## Table of volume per atom, effective hole mass and effective electron mass: crystals that contain selenium

Below are 20 crystals that contain selenium. Their volume per atom, effective hole mass and effective electron mass come from rev-vdW-DF2 calculations run in VASP 6.6.1. The mean atomic mass is not a calculated result. It follows directly from the formula.

```
crystal            volume per atom (Å³)  hole mass (mₑ)  mean atomic mass (u)  electron mass (mₑ)
MnGeP2Se6 (C2)                   24.379            0.66                 66.33                1.49
MoSeS (Cm)                       19.213            0.90                 68.99                0.62
MoTeSe (P6_3mc)                  22.765            1.18                100.84                0.54
ZrSn2Se3S3 (P3m1)                24.175            0.57                 73.53                0.48
Zr2Sn2Se7S (P3m1)                25.432            0.28                 83.73                0.42
Y2Se3 (Pnma)                     24.220            0.47                 82.95                0.42
ZrSeS (P2/m)                     23.857            0.34                 67.42                0.41
MgPbSeS (P6_3mc)                 27.299            0.70                 85.63                0.38
In4SeS3 (P1)                     24.503            0.31                 79.30                0.27
Ge7SnTeSe5S2 (Pm)                23.906            0.48                 75.86                0.24
Sn8Se3S5 (Cm)                    25.706            0.34                 84.18                0.22
Ge4TeSe3 (Cmc2_1)                24.893            0.34                 81.88                0.21
GeSnSe2 (P2_1/m)                 25.575            0.24                 87.32                0.21
Sn8Se5S3 (P1)                    26.237            0.23                 90.04                0.20
Sn2SeS (Amm2)                    25.480            0.10                 87.11                0.19
Ga2SeS (R3m)                     23.268            0.30                 62.62                0.15
BiSbTeSe2 (R3m)                  29.784            0.15                123.26                0.12
AlIn2Se3 (P1)                    28.185            0.20                 82.26                0.11
GaIn3Se3S (Cm)                   27.769            0.20                 85.39                0.09
Zn2TeSe (R3m)                    25.983            0.16                 84.33                0.07
```

The effective hole mass is largest for MoTeSe (1.18 mₑ) and smallest for Sn2SeS (0.10 mₑ). On the whole, the effective electron mass rises with the effective hole mass: where the effective hole mass is larger, the effective electron mass tends to be larger too. Compare Ge7SnTeSe5S2 and Zr2Sn2Se7S: the effective hole mass is 0.48 mₑ for Ge7SnTeSe5S2 and 0.28 mₑ for Zr2Sn2Se7S, while the effective electron mass is 0.24 mₑ and 0.42 mₑ. So here the larger effective hole mass goes with the smaller effective electron mass. Calculations of this kind do not show whether all of these crystals can be made. Some of them exist only on paper.